## Crystals of four elements: minimum optical phonon frequency and maximum zone-centre phonon frequency without LO shift

The table lists the minimum optical phonon frequency and maximum zone-centre phonon frequency without LO shift of 9 crystals of four elements, calculated with PBE in CP2K. The mean atomic mass is obtained from the formula alone and is not an outcome of the calculations.

| crystal | min. optical phonon at Γ (cm⁻¹) | mean atomic mass (u) | max. phonon at Γ, no LO shift (cm⁻¹) |
|---|---|---|---|
| Li2YInO4 (I-4m2) | 48.21 | 35.2 | 504 |
| Al4SbP2N (Pmm2) | 76.26 | 38.2 | 615 |
| Li2NbBiO6 (R3) | 139.45 | 41.2 | 716 |
| NbCrCN (P3m1) | 238.02 | 42.7 | 702 |
| Ba2ZrNbO6 (P4/mmm) | 88.01 | 55.5 | 616 |
| AlIn5P2N4 (Cm) | 50.92 | 59.9 | 633 |
| Ba2TiPbO6 (Fm-3m) | −31.85 | 62.6 | 678 |
| BaSrZr2Se6 (P-6m2) | −66.55 | 88.1 | 285 |
| BaSrZr2Te6 (P-6m2) | −60.79 | 117.3 | 230 |

There is a general tendency for the minimum optical phonon frequency to be higher where the maximum zone-centre phonon frequency without LO shift is higher. The tendency does not hold for Ba2TiPbO6 and Al4SbP2N. The maximum zone-centre phonon frequency without LO shift of Ba2TiPbO6, 678 cm⁻¹, is higher than that of Al4SbP2N, 615 cm⁻¹, but its minimum optical phonon frequency, −31.85 cm⁻¹, is lower than the 76.26 cm⁻¹ of Al4SbP2N.

Frequencies listed as negative are imaginary. Their presence means that the structure, as given, is not stable.